**Calculated band gap, ionisation energy and electron affinity for films that contain indium**

The table below lists 9 films that contain indium with their band gap, ionisation energy and electron affinity, all of them calculated with r2SCAN in the unnamed plane-wave code. The starting point is a set of structures relaxed with PBEsol, a different method from the one behind these results.

```json
[
  {"crystal": "GaIn3N4(11-20)", "crystal structure": "R3m", "film": "8.6 Å", "band gap (eV)": 0.7, "ionisation energy (eV)": 5.346, "electron affinity (eV)": 4.66},
  {"crystal": "In2SbAs(11-20)", "crystal structure": "R3m", "film": "8.9 Å", "band gap (eV)": 1.0, "ionisation energy (eV)": 4.947, "electron affinity (eV)": 3.90},
  {"crystal": "YScInN3(11-20)", "crystal structure": "P3m1", "film": "8.3 Å", "band gap (eV)": 1.1, "ionisation energy (eV)": 3.623, "electron affinity (eV)": 2.54},
  {"crystal": "Al3InAs4(010)", "crystal structure": "Cm", "film": "10.2 Å", "band gap (eV)": 1.7, "ionisation energy (eV)": 5.554, "electron affinity (eV)": 3.83},
  {"crystal": "Ga4InAs5(11-20)", "crystal structure": "R3m", "film": "4.1 Å", "band gap (eV)": 1.8, "ionisation energy (eV)": 5.430, "electron affinity (eV)": 3.60},
  {"crystal": "In2TlP3(11-20)", "crystal structure": "P3m1", "film": "4.2 Å", "band gap (eV)": 1.8, "ionisation energy (eV)": 5.465, "electron affinity (eV)": 3.63},
  {"crystal": "MgGaInO4(11-20)", "crystal structure": "R3m", "film": "8.4 Å", "band gap (eV)": 2.4, "ionisation energy (eV)": 6.240, "electron affinity (eV)": 3.89},
  {"crystal": "AlGa2InO6(100)", "crystal structure": "–", "film": "13 Å, Al at the surface", "band gap (eV)": 2.6, "ionisation energy (eV)": 6.854, "electron affinity (eV)": 4.21},
  {"crystal": "ScInO3(11-20)", "crystal structure": "R3c", "film": "5.4 Å", "band gap (eV)": 2.7, "ionisation energy (eV)": 6.165, "electron affinity (eV)": 3.50}
]
```

If you run down the column, ScInO3(11-20) has the largest band gap at 2.7 eV, and GaIn3N4(11-20) has the smallest at 0.7 eV. The ionisation energy and the band gap go the same way on the whole, in that the higher the one, the larger the other, as a rule rather than without fail.

Compare GaIn3N4(11-20) with YScInN3(11-20). The ionisation energy is higher for GaIn3N4(11-20) (5.346 eV against 3.623 eV), but the band gap of GaIn3N4(11-20) is smaller (0.7 eV against 1.1 eV). Averaged over the 3 crystals that contain oxygen, the band gap is 2.6 eV. For the remaining ones it is 1.4 eV. GaIn3N4(11-20) and Ga4InAs5(11-20) have nearly the same ionisation energy, 5.346 eV and 5.430 eV, yet their band gaps are clearly apart, at 0.7 eV and 1.8 eV.